This table covers 13 films with (001) faces. For each one it gives the ionisation energy and minimum direct gap. We calculated these with LDA, using CP2K 2026.2. The structures used here come from an earlier relaxation with PBEsol.

```
crystal          crystal structure              film  ionisation energy (eV)  minimum direct gap (eV)
TiGe2O6(001)                    C2            17.3 Å                   8.496                    3.863
BiVO4(001)                  I4_1/a            11.6 Å                   7.508                    2.096
Mg2ZnO3(001)                I4/mmm            12.7 Å                   4.659                    3.141
SnTe(001)                rock salt             6.3 Å                   4.175                    0.519
Ge(001)                   P4_32_12  10.5 Å, H-capped                   4.726                    1.336
Sc2AlN3(001)                  Immm            18.3 Å                   3.666                    0.627
SiGe(001)                     C2/m  20.1 Å, H-capped                   4.297                    0.975
Sc2GaN3(001)                I4/mmm            13.2 Å                   3.866                    0.170
Al2Ga2SiO8(001)               C2/m             7.4 Å                   7.011                    1.573
SnTe2(001)                    Pa-3            14.9 Å                   4.478                    0.483
ZrO2(001)                 P4_2/mnm             8.1 Å                   5.500                    3.012
PbSO3(001)                    Pnma            10.2 Å                   6.227                    3.284
PbGeO3(001)                   C2/m            13.4 Å                   5.720                    1.281
```

The largest minimum direct gap belongs to TiGe2O6(001), with 3.863 eV. The smallest minimum direct gap belongs to Sc2GaN3(001), with 0.170 eV. In most cases, a higher ionisation energy goes with a larger minimum direct gap. There may be exceptions. Al2Ga2SiO8(001) does not fit the trend when compared with Mg2ZnO3(001). It has the higher ionisation energy of the two (7.011 eV and 4.659 eV). However, its minimum direct gap is smaller (1.573 eV and 3.141 eV). A similar ionisation energy does not mean a similar minimum direct gap. Mg2ZnO3(001) and Ge(001) have 4.659 eV and 4.726 eV for ionisation energy. For minimum direct gap they have 3.141 eV and 1.336 eV. Taking only the 7 crystals that contain oxygen, the mean minimum direct gap is 2.607 eV. Taking all the others, it is 0.685 eV.